## Comparing electron affinity, ionisation energy and minimum direct gap across sheets that contain tungsten

The electron affinity, ionisation energy and minimum direct gap shown below were not measured but calculated, with r2SCAN+rVV10 in VASP 6.6.1, for 6 sheets that contain tungsten. For these calculations we started from crystal structures that had been relaxed with rev-vdW-DF2.

\begin{tabular}{lrrrr}
\hline
crystal & form & electron affinity (eV) & ionisation energy (eV) & minimum direct gap (eV) \\
\hline
WSe2 & single layer & 3.567 & 5.3 & 1.742 \\
WMoTe4 & single layer & 3.734 & 4.9 & 1.205 \\
WTeSe & 2 layers & 3.766 & 4.9 & 1.208 \\
WTe2 & 2 layers & 3.664 & 4.8 & 1.158 \\
WMoSe4 & single layer & 3.816 & 5.4 & 1.617 \\
WS2 & 4 layers & 4.121 & 5.4 & 1.947 \\
\hline
\end{tabular}

There is a clear trend between the minimum direct gap and the ionisation energy. On the whole, the crystals with a larger minimum direct gap also show a higher ionisation energy. Not every pair follows the trend, however. WSe2 has a larger minimum direct gap than WMoSe4, with 1.742 eV compared with 1.617 eV, but its ionisation energy of 5.3 eV is lower than the 5.4 eV of WMoSe4. The mean minimum direct gap is 1.190 eV for the 3 crystals that contain tellurium and 1.769 eV for the crystals that remain.